The workflow computed volume per atom and density for 15 crystals of space group Pmn2_1. It used PET-MAD-S 1.6+D3(BJ) as the method and UPET as the program. The results are collected in the following table. The mean atomic mass is fixed by the composition. The calculations play no part in it.

| crystal | mean atomic mass (u) | volume per atom (Å³) | density (g/cm³) |
|---|---|---|---|
| ZnCdO2 | 52.45 | 13.5 | 6.5 |
| ScVSi2 | 38.02 | 14.9 | 4.2 |
| ZrTiPt2Si2 | 97.57 | 15.4 | 10.5 |
| IrSbS | 115.35 | 19.2 | 10.0 |
| CuSbBr2F2 | 63.85 | 19.2 | 5.5 |
| TaIrS4 | 83.57 | 19.4 | 7.1 |
| MgAu2SiS4 | 71.82 | 21.0 | 5.7 |
| Ga3As2P | 65.00 | 21.6 | 5.0 |
| LiAgCl2 | 46.43 | 22.8 | 3.4 |
| AlInAsP | 61.92 | 23.8 | 4.3 |
| GaInAsP | 72.61 | 23.9 | 5.1 |
| MoTeSe | 100.84 | 24.0 | 7.0 |
| CdHgS2 | 94.28 | 25.4 | 6.2 |
| TaIrTe4 | 147.26 | 26.4 | 9.3 |
| AlInSbAs | 84.62 | 28.4 | 4.9 |

As a rule, the mean atomic mass is higher in crystals whose density is higher. Compare ZnCdO2 with AlInSbAs. The density is 6.5 g/cm³ for ZnCdO2 and 4.9 g/cm³ for AlInSbAs, so it is higher for ZnCdO2. The mean atomic mass is 52.45 u for ZnCdO2 and 84.62 u for AlInSbAs, which is lower for ZnCdO2. The volume per atom of AlInSbAs is 28.4 Å³. For ZnCdO2 it is 13.5 Å³. This difference makes AlInSbAs the less dense crystal, even though its atoms are heavier.